For 15 crystals that contain titanium, the following table gives the elastic constant C44 and shear modulus as calculated with optB88-vdW in CP2K 2026.2.

| crystal | C44 (GPa) | shear modulus (GPa) |
|---|---|---|
| HfTiCN (P4/mmm) | 189.41 | 197.2 |
| TiC (rock salt) | 171.05 | 181.4 |
| HfTiC2 (P4/mmm) | 168.63 | 179.8 |
| BaTiO3 (cubic perovskite) | 124.26 | 111.3 |
| CaTiO3 (cubic perovskite) | 97.22 | 107.2 |
| TiRu (CsCl type) | 84.87 | 106.4 |
| Ba2TiO4 (I4/mmm) | 43.59 | 57.7 |
| TiPdSn (half-Heusler) | 52.00 | 43.8 |
| TiC (zinc blende) | 66.61 | 42.7 |
| TiZn3 (Cu3Au type) | 68.34 | 42.5 |
| ZrTiS4 (P-3m1) | 12.34 | 27.6 |
| TiSeS (P3m1) | 12.21 | 24.9 |
| Ti3Se5S (P3m1) | 12.15 | 23.2 |
| TiSe2 (CdI2 type) | 11.69 | 22.1 |
| BaTiS3 (P3m1) | 34.79 | 10.9 |

The table shows a general tendency for the elastic constant C44 to increase along with the shear modulus, although not in every case. The tendency does not hold for Ba2TiO4 and TiZn3. With 57.7 GPa against 42.5 GPa, Ba2TiO4 has the higher shear modulus, yet its elastic constant C44 is lower: 43.59 GPa against 68.34 GPa.